The table holds calculated band gaps. It covers 11 crystals of space group P3m1 that contain selenium. The calculations used LDA in Quantum ESPRESSO 7.5. The atomic positions and cells were relaxed with PBE before this step. Unlike the other columns, the mean atomic mass follows from the formula.

| crystal | mean atomic mass (u) | band gap (eV) |
|---|---|---|
| Zn2SeS | 60 | 1.2 |
| Cd5PbSe6 | 104 | 0.6 |
| CdSnSe2 | 97 | 0.5 |
| HgCdSe2 | 118 | 0.0 |
| CdPbSe2 | 119 | 0.8 |
| Cd2SeS | 84 | 0.4 |
| Hg2SeS | 128 | 0.0 |
| MgCdSe2 | 74 | 1.0 |
| Hg2TeSe | 152 | 0.0 |
| ZnCdSe2 | 84 | 0.3 |
| MgCdSeS | 62 | 1.4 |

As a rule, the band gap is smaller where the mean atomic mass is higher. The rule is not strict. Not every pair fits. For CdPbSe2 the mean atomic mass is 119 u and the band gap is 0.8 eV. For ZnCdSe2 they are 84 u and 0.3 eV. The band gap of CdPbSe2 is larger, although its mean atomic mass is higher. The tendency also fails for Cd5PbSe6 compared with Cd2SeS. Cd5PbSe6 has the higher mean atomic mass (104 u against 84 u). Its band gap is nevertheless larger (0.6 eV against 0.4 eV). Crystals that contain mercury: 3 entries, mean band gap 0.0 eV. All others: mean band gap 0.8 eV. A close mean atomic mass does not imply a close band gap. For HgCdSe2 the values are 118 u and 0.0 eV. For CdPbSe2 they are 119 u and 0.8 eV. One element moves down its group in the series Zn2SeS 1.2 eV, Cd2SeS 0.4 eV, Hg2SeS 0.0 eV. The band gap decreases at every step.